Point defects in crystals that contain silicon: calculated outward shift of the neighbours and gap between filled and empty levels

Using PBEsol as implemented in VASP, we computed the outward shift of the neighbours and gap between filled and empty levels of 12 point defects in crystals that contain silicon. The table below summarizes these values.

```
crystal    crystal structure                                                      defect  mean outward shift of neighbours (Å)  gap between filled and empty levels (eV)
Si13Ge                   R3m                 Si vacancy (site 2 of 13), cell of 41 atoms                                  -0.5                                     0.000
SiO2                  C222_1                                Si vacancy, cell of 35 atoms                                  -0.2                                     0.480
Si5Ge2                   R3m                 Si vacancy (site 6 of 10), cell of 41 atoms                                  -0.4                                     0.000
W2MoSi6                 C222                                Mo vacancy, cell of 35 atoms                                  -0.1                                     0.000
Li2MgSi                P-43m  Mg vacancy (next to 8 Li, 2 Mg and 4 Si), cell of 31 atoms                                  -0.2                                     0.000
In2SiGeO7                 Cm                         Si-on-In antisite, cell of 33 atoms                                  -0.3                                     0.000
SiC                     P3m1                  Si vacancy (site 5 of 5), cell of 39 atoms                                   0.3                                     0.449
SiGe5N8                   Pm                   N vacancy (site 3 of 8), cell of 27 atoms                                  -0.1                                     0.000
Mg2SiSnN4                I-4                         Sn-on-Si antisite, cell of 32 atoms                                   0.3                                     1.983
Si9Ge                    R3m           Ge-on-Si antisite (site 7 of 9), cell of 40 atoms                                   0.0                                     0.417
Si4Ge5Sn               I-4m2           Sn-on-Si antisite (site 1 of 2), cell of 30 atoms                                   0.2                                     0.093
Si3Ge7                   R3m                  Ge vacancy (site 5 of 7), cell of 29 atoms                                  -0.4                                     0.000
```

In general, the outward shift of the neighbours is larger where the gap between filled and empty levels is larger, although the trend is not strict. An exception is the Si vacancy in SiO2: its gap between filled and empty levels is larger than that of the Sn-on-Si antisite in Si4Ge5Sn (0.480 eV against 0.093 eV), yet its outward shift of the neighbours is smaller (-0.2 Å against 0.2 Å).